# Results for sheets that contain sulfur: mean nearest-neighbour distance and energy above the bulk

We calculated the mean nearest-neighbour distance and energy above the bulk of 7 sheets that contain sulfur with r2SCAN+D3(BJ)-ATM, using the unnamed code. The results are collected in the table.

```
crystal          form  mean nearest-neighbour distance (Å)  energy above the bulk (J/m²)
MoS2         4 layers                                 2.40                         0.319
TaS2         2 layers                                 2.47                         0.332
Sn4Se7S  single layer                                 2.67                         0.242
CaBiS2F      2 layers                                 2.50                         0.510
Sn2SeS3      2 layers                                 2.59                         0.232
GaS          2 layers                                 2.33                         0.217
MoSeS    single layer                                 2.44                         0.303
```

We found no clear connection between the mean nearest-neighbour distance and the energy above the bulk of these crystals.